This page lists the change in volume per atom and distance to the site's neighbours of 20 point defects in crystals that contain cobalt. I calculated all values with PET-OMat-S in UPET.

<table>
<tr><th>crystal</th><th>crystal structure</th><th>defect</th><th>change in volume (%)</th><th>mean distance to neighbours (Å)</th></tr>
<tr><td>FeCoNi</td><td>I4mm</td><td>Al-doped, cell of 27 atoms</td><td>0.267</td><td>2.5386</td></tr>
<tr><td>Co8Si7Ge</td><td>R3</td><td>12.5% Ru</td><td>2.924</td><td>2.6073</td></tr>
<tr><td>Co2NiS4</td><td>spinel</td><td>12.5% P</td><td>-0.145</td><td>2.2448</td></tr>
<tr><td>CoCuPt</td><td>P3m1</td><td>25% Ag</td><td>3.396</td><td>2.7174</td></tr>
<tr><td>CoNiPd</td><td>P3m1</td><td>11.1% Mn</td><td>0.652</td><td>2.6113</td></tr>
<tr><td>YCo4B</td><td>P6/mmm</td><td>Ca-doped, cell of 36 atoms</td><td>0.365</td><td>3.1251</td></tr>
<tr><td>TiNbCo4</td><td>F-43m</td><td>Hf-doped, cell of 24 atoms</td><td>0.850</td><td>2.8319</td></tr>
<tr><td>TaNbCo4</td><td>F-43m</td><td>Zn-doped, cell of 24 atoms</td><td>1.212</td><td>2.4154</td></tr>
<tr><td>ZrCo2Si2</td><td>I4/mmm</td><td>Ru-doped, cell of 25 atoms</td><td>1.690</td><td>2.3131</td></tr>
<tr><td>BaCoO3</td><td>P6_3/mmc</td><td>16.7% Sr</td><td>-1.747</td><td>2.8952</td></tr>
<tr><td>TiCo</td><td>CsCl type</td><td>Zn-doped, cell of 32 atoms</td><td>-0.847</td><td>2.6234</td></tr>
<tr><td>FeCo</td><td>CsCl type</td><td>6.25% Sc</td><td>2.105</td><td>2.5553</td></tr>
<tr><td>Al2CoRh</td><td>P4/mmm</td><td>25% Pd</td><td>1.048</td><td>2.7562</td></tr>
<tr><td>Co3NiSi4</td><td>P4/mmm</td><td>Fe-doped, cell of 32 atoms</td><td>0.092</td><td>2.4270</td></tr>
<tr><td>Mn2Co3Ni3</td><td>P-4m2</td><td>8.33% Cu</td><td>0.538</td><td>2.5337</td></tr>
<tr><td>Fe4Co</td><td>R-3m</td><td>14.3% Mn</td><td>-0.349</td><td>2.4542</td></tr>
<tr><td>Co4SiGe3</td><td>R3</td><td>25% Zn, +1% biaxial strain in the (0001) plane</td><td>5.672</td><td>2.7050</td></tr>
<tr><td>Ti4Co7Ge6</td><td>Im-3m</td><td>Pt-doped, cell of 34 atoms</td><td>2.075</td><td>2.4974</td></tr>
<tr><td>MnCoP</td><td>Pnma</td><td>12.5% B</td><td>-2.286</td><td>2.2643</td></tr>
<tr><td>FeCo3Pd2</td><td>P3m1</td><td>16.7% Cu</td><td>0.184</td><td>2.6268</td></tr>
</table>

In this set, change in volume per atom and distance to the site's neighbours do not seem to be related in any clear way. The 3 crystals that contain germanium have a mean change in volume per atom of 3.557 %. The others average 0.413 %.